## Results for crystals that contain niobium: Drude plasma energy, minimum optical phonon frequency and formation energy

This table holds Drude plasma energy, minimum optical phonon frequency and formation energy for 8 crystals that contain niobium. The values come from PBEsol calculations run in VASP 6.6.1.

| crystal | structure | Drude plasma energy (eV) | min. optical phonon at Γ (cm⁻¹) | formation energy (eV/atom) |
|---|---|---|---|---|
| NbMoN2 | Imm2 | 4.970 | 224.89 | -0.979 |
| NbMo3 | P4/mmm | 7.746 | 170.47 | -0.088 |
| TiNbAl2 | Cmmm | 4.963 | 137.68 | -0.366 |
| HfNbN | P4/nmm | 4.776 | 121.01 | -1.272 |
| NbMo5 | P4/mmm | 7.804 | 106.43 | -0.060 |
| NbRe2 | CdI2 type | 8.338 | 105.93 | -0.023 |
| TiNbMo2 | Cmmm | 6.740 | 95.05 | -0.083 |
| TiNbGe | P3m1 | 3.696 | 88.93 | -0.110 |

- Of all entries, NbRe2 has the highest Drude plasma energy (8.338 eV) and TiNbGe the lowest Drude plasma energy (3.696 eV).
- The Drude plasma energy and the formation energy tend to rise together: a higher Drude plasma energy usually comes with a higher formation energy.
- The tendency does not hold for NbMoN2 and TiNbGe. The Drude plasma energy of NbMoN2 is higher, at 4.970 eV against 3.696 eV, but its formation energy is lower: -0.979 eV/atom against -0.110 eV/atom.